The following table gives calculated values for the maximum zone-centre phonon frequency without LO shift, minimum optical phonon frequency and mean nearest-neighbour distance of 7 crystals that contain tantalum. The calculations were carried out in VASP 6.6.1 with r2SCAN.

| crystal | structure | max. phonon at Γ, no LO shift (cm⁻¹) | min. optical phonon at Γ (cm⁻¹) | mean nearest-neighbour distance (Å) |
|---|---|---|---|---|
| TaSn | P6_3/mmc | 232.2 | −45.04 | 2.7390 |
| TaCdSe2 | P-6m2 | 273.8 | 20.55 | 2.6786 |
| ZrTa2C3 | P-3m1 | 657.3 | 94.28 | 2.2536 |
| Ta2N | CdI2 type | 556.2 | 95.41 | 2.1778 |
| TaNbN | P4/nmm | 563.7 | 98.97 | 2.2403 |
| HfTaC | P3m1 | 600.2 | 109.78 | 2.2244 |
| TaGe2 | I4/mmm | 226.3 | 163.10 | 2.7649 |

The table suggests an inverse connection between mean nearest-neighbour distance and maximum zone-centre phonon frequency without LO shift. Crystals with a larger mean nearest-neighbour distance usually show a lower maximum zone-centre phonon frequency without LO shift. Not every crystal fits this picture. For ZrTa2C3 the mean nearest-neighbour distance is 2.2536 Å, which is larger than the 2.1778 Å of Ta2N, but for Ta2N the maximum zone-centre phonon frequency without LO shift is 556.2 cm⁻¹, and that of ZrTa2C3, 657.3 cm⁻¹, is higher. The mean nearest-neighbour distance ranges from 2.1778 Å for Ta2N to 2.7649 Å for TaGe2. Beginners should take care when reading the phonon frequencies in this table. A negative entry does not describe an ordinary vibration but stands for an imaginary frequency, which means that the structure is not stable in the form given.